## Computed bulk modulus, elastic constant C13 and elastic constant C33 of crystals of space group P4/mmm that contain oxygen

Below are 12 crystals of space group P4/mmm that contain oxygen with their bulk modulus, elastic constant C13 and elastic constant C33. All values are calculated: PBE, run in GPAW 26.7.0.

```
crystal,bulk modulus (GPa),C13 (GPa),C33 (GPa)
SrTi2SnO6,173,109.30,300.81
ZrTiPb2O6,165,100.85,284.42
KLaHf2O6,165,92.44,351.64
KHf2BiO6,162,91.68,350.60
ZrHfPb2O6,161,87.00,310.54
BaSrZr2O6,152,76.12,301.60
KNaTa2O6,191,71.03,430.61
Na2TaNbO6,187,70.32,422.39
Ba2ZrPbO6,122,66.04,230.13
Ba2InAgO4,78,43.19,149.56
TiPbSO2,117,38.65,160.45
ZrPbSeO2,100,26.39,132.18
```

The bulk modulus and the elastic constant C33 tend to rise together in this table. Compare SrTi2SnO6 and KHf2BiO6. The bulk modulus of SrTi2SnO6 is higher (173 GPa against 162 GPa), but its elastic constant C33, 300.81 GPa, is lower than that of KHf2BiO6, 350.60 GPa. 3 crystals contain barium. Their bulk modulus averages 117 GPa, against 158 GPa for the remaining ones.